# Calculated gap between filled and empty levels and maximum atomic spin moment of nitrogen-doped crystals

The table lists the gap between filled and empty levels and maximum atomic spin moment of 8 nitrogen-doped crystals, calculated with r2SCAN in VASP 6.6.1. The crystal structures were relaxed beforehand with PBEsol.

```json
[
  {"crystal": "LiAsO3", "crystal structure": "R-3", "defect": "N-doped, cell of 40 atoms", "gap between filled and empty levels (eV)": 2.16, "max. spin moment of an atom (μB)": 0.61},
  {"crystal": "RbNaH2O2", "crystal structure": "Pm", "defect": "N-doped, cell of 36 atoms", "gap between filled and empty levels (eV)": 1.80, "max. spin moment of an atom (μB)": 0.62},
  {"crystal": "SrBi2O6", "crystal structure": "P-31m", "defect": "N-doped, cell of 27 atoms", "gap between filled and empty levels (eV)": 1.47, "max. spin moment of an atom (μB)": 0.68},
  {"crystal": "SnSiO4", "crystal structure": "Cmmm", "defect": "N-doped, cell of 24 atoms", "gap between filled and empty levels (eV)": 1.37, "max. spin moment of an atom (μB)": 0.58},
  {"crystal": "TiO2", "crystal structure": "Pnma", "defect": "N-doped, cell of 24 atoms", "gap between filled and empty levels (eV)": 1.23, "max. spin moment of an atom (μB)": 0.57},
  {"crystal": "YTaO4", "crystal structure": "P2/c", "defect": "N-doped, cell of 24 atoms", "gap between filled and empty levels (eV)": 1.21, "max. spin moment of an atom (μB)": 0.53},
  {"crystal": "Mg2TiO4", "crystal structure": "Imma", "defect": "N-doped, cell of 28 atoms", "gap between filled and empty levels (eV)": 0.90, "max. spin moment of an atom (μB)": 0.55},
  {"crystal": "HfC", "crystal structure": "P6_3mc", "defect": "N-doped, cell of 32 atoms", "gap between filled and empty levels (eV)": 0.00, "max. spin moment of an atom (μB)": 0.06}
]
```

In general, the gap between filled and empty levels is larger where the maximum atomic spin moment is larger. N-doped SrBi2O6 and N-doped LiAsO3 run against this tendency. The maximum atomic spin moment is 0.68 μB for N-doped SrBi2O6 and 0.61 μB for N-doped LiAsO3, but the gap between filled and empty levels of N-doped SrBi2O6, 1.47 eV, is smaller than that of N-doped LiAsO3, 2.16 eV. N-doped SrBi2O6 shows the largest maximum atomic spin moment in the table, 0.68 μB, while N-doped HfC shows the smallest, 0.06 μB.